# Electronic permittivity and formation energy of crystals that contain calcium, calculated values

For 6 crystals that contain calcium, we calculated the electronic permittivity and formation energy with PBE, using ABINIT. The results are given below. Unlike the other columns, the mean atomic mass is derived from the formula rather than calculated.

<table>
<tr><th>crystal</th><th>structure</th><th>electronic relative permittivity</th><th>mean atomic mass (u)</th><th>formation energy (eV/atom)</th></tr>
<tr><td>CaF2</td><td>fluorite</td><td>2.27</td><td>26</td><td>−3.969</td></tr>
<tr><td>CaHCl</td><td>P6_3/mmc</td><td>3.74</td><td>26</td><td>−1.462</td></tr>
<tr><td>BaCaRe2H18</td><td>P-3m1</td><td>4.04</td><td>26</td><td>−0.250</td></tr>
<tr><td>CaHI</td><td>P6_3/mmc</td><td>5.05</td><td>56</td><td>−1.091</td></tr>
<tr><td>CaHBr</td><td>P6_3/mmc</td><td>4.21</td><td>40</td><td>−1.313</td></tr>
<tr><td>Ca4TeS3</td><td>Pm-3m</td><td>5.45</td><td>48</td><td>−1.950</td></tr>
</table>

A higher mean atomic mass is, in most cases, accompanied by a higher electronic permittivity. Compared with Ca4TeS3, CaHI has a higher mean atomic mass (56 u against 48 u) but a lower electronic permittivity (5.05 against 5.45), contrary to the trend.